Let's look at 7 crystals that contain oxygen. We use GPAW 26.7.0 with LDA to calculate their maximum atomic spin moments, and the table sums them up. The geometry comes from another method: we relax each crystal structure with rev-vdW-DF2 before computing anything else. The mean atomic mass in the table doesn't come from the calculations. We get it straight from the formula.

| crystal | structure | max. spin moment of an atom (μB) | mean atomic mass (u) |
|---|---|---|---|
| Ni2Ge2O5 | P-3m1 | 0.8 | 38.07 |
| V2Ge2O5 | P-3m1 | 1.1 | 36.35 |
| FeCuO4 | Amm2 | 1.4 | 30.56 |
| Cr4S3Br4O | Pmm2 | 2.8 | 53.31 |
| Cr4S3I4O | Pmm2 | 2.9 | 68.98 |
| Cr2SeI2O | Pmm2 | 2.9 | 75.46 |
| BiFeO3 | P4mm | 3.6 | 62.56 |

The maximum atomic spin moment runs from 0.8 μB for Ni2Ge2O5 up to 3.6 μB for BiFeO3. The table shows a clear tendency. Crystals whose mean atomic mass is higher mostly have a maximum atomic spin moment that is larger too.

Ni2Ge2O5 breaks this: its mean atomic mass is 38.07 u against 30.56 u for FeCuO4, so it has the higher mean atomic mass, yet its maximum atomic spin moment of 0.8 μB is smaller than the 1.4 μB of FeCuO4. The 3 crystals that contain chromium have a mean maximum atomic spin moment of 2.9 μB, and the others have one of 1.7 μB. Whether all of these crystals can be made is something these calculations do not show. A few exist only on paper.